Table of distance to the site's neighbours and change in volume per atom for point defects in crystals that contain oxygen

Here are 15 point defects in crystals that contain oxygen with their distance to the site's neighbours and change in volume per atom. Every value comes from a PBE calculation run in VASP.

| crystal | crystal structure | defect | mean distance to neighbours (Å) | change in volume (%) |
|---|---|---|---|---|
| LiInO2 | I4_1/amd | Hg-doped, cell of 32 atoms | 2.354 | 2.771 |
| ZnCdO2 | R3m | 25% Mg | 2.029 | -0.206 |
| MgNi2O4 | I4_1/a | In-doped, cell of 28 atoms | 2.074 | 2.686 |
| InAgSeO | I2_12_12_1 | 12.5% Hg | 2.346 | -0.198 |
| SiO2 | C2 | 25% Al | 1.753 | 9.833 |
| MnCO3 | R-3c | Fe-doped, cell of 40 atoms | 2.170 | -0.744 |
| HfO2 | P4_2/nmc | 12.5% F | 2.214 | 0.869 |
| Al2Ga2SiO8 | C2/m | Sn-doped, cell of 26 atoms | 2.044 | 3.595 |
| InNi2SbO6 | R3 | 12.5% Zn | 2.151 | 0.433 |
| Mg3ZnO4 | Pm-3m | 3.12% N | 2.113 | 0.051 |
| CaCd5O6 | C2/m | S-doped, cell of 24 atoms | 2.577 | 4.589 |
| TiO2 | P2_1/c | 25% Nb | 2.061 | 2.525 |
| Ti3NiO6 | R3 | 8.33% N | 1.937 | 0.439 |
| Mg2Zn2CdO5 | R3m | 25% Mn | 2.021 | 0.771 |
| HfTiGe2O8 | I-4m2 | Sb-doped, cell of 24 atoms | 2.002 | 5.445 |

In this table, distance to the site's neighbours and change in volume per atom show no clear connection. Split the table in two. The 3 crystals that contain zinc average 0.205 % in change in volume per atom, the others 2.687 %.